This table collects the calculated elastic constant C12 and Debye temperature of 10 crystals of space group P3m1. UPET serves for all calculations, which use PET-OMAD-S.

```
crystal     C12 (GPa)  elastic Debye temperature (K)
GeSn4C          39.97                          191.6
AlIn5Sb4P2      31.65                          211.1
AlIn2Sb2P       33.25                          236.7
AlIn4BAs6       47.05                          245.9
Cu2AgIr        167.80                          309.2
YInN2          115.98                          320.9
Ga3InB2As6      47.88                          329.7
TaNb2WC2       121.30                          377.2
TaVWC3         193.05                          541.0
Ta2NbCN2       165.45                          560.1
```

- The elastic constant C12 ranges from 31.65 GPa for AlIn5Sb4P2 to 193.05 GPa for TaVWC3.
- A higher Debye temperature mostly goes with a higher elastic constant C12 in this set.
- The trend does not hold for Ga3InB2As6 and Cu2AgIr. Although the Debye temperature of Ga3InB2As6 is higher (329.7 K against 309.2 K), its elastic constant C12 is lower (47.88 GPa against 167.80 GPa).

Whether all of these crystals can be prepared remains open from such calculations, since some exist only on paper.